### Crystals that contain manganese: calculated degrees of spin polarisation near the Fermi level

The following table gives calculated values of degrees of spin polarisation near the Fermi level for 13 crystals that contain manganese. The calculations were carried out in VASP 6.6.1 at the r2SCAN level. The structures used here were not relaxed in the present calculations but had previously been relaxed with PBE. Unlike the other columns, the mean atomic mass was not calculated but derived from the formula of each crystal.

| crystal | degree of spin polarisation (%) | mean atomic mass (u) |
|---|---|---|
| Mn2BiSb (P-6m2) | 4.5 | 110.2 |
| Mn3GaC (Pm-3m) | 20.4 | 49.3 |
| Mn2Fe2N (Cmmm) | 23.2 | 47.1 |
| Mn6GaCdC2 (P4/mmm) | 27.5 | 53.6 |
| Mn3Fe3Sn2N2 (P-4m2) | 32.3 | 59.8 |
| NbMnN (I-4m2) | 37.4 | 54.0 |
| Ti2MnRu (P4/mmm) | 51.4 | 62.9 |
| Mn2Fe3Ni4Pd (P4mm) | 56.5 | 61.9 |
| MnCoNi3Pd3 (Pmm2) | 58.2 | 76.2 |
| MnCo3 (Pmmm) | 60.1 | 57.9 |
| MnNi6Pt (P4/mmm) | 69.1 | 75.3 |
| ScMnAu2O4 (P-3m1) | 99.7 | 69.7 |
| MnAl3O6 (R3) | 100.0 | 23.2 |

In the present set, the degree of spin polarisation near the Fermi level varies without any clear dependence on the mean atomic mass. The degree of spin polarisation near the Fermi level spans a range from 4.5 % for Mn2BiSb up to 100.0 % for MnAl3O6. It should be kept in mind that such calculations cannot tell whether each of these crystals can be made, and several are known only on paper.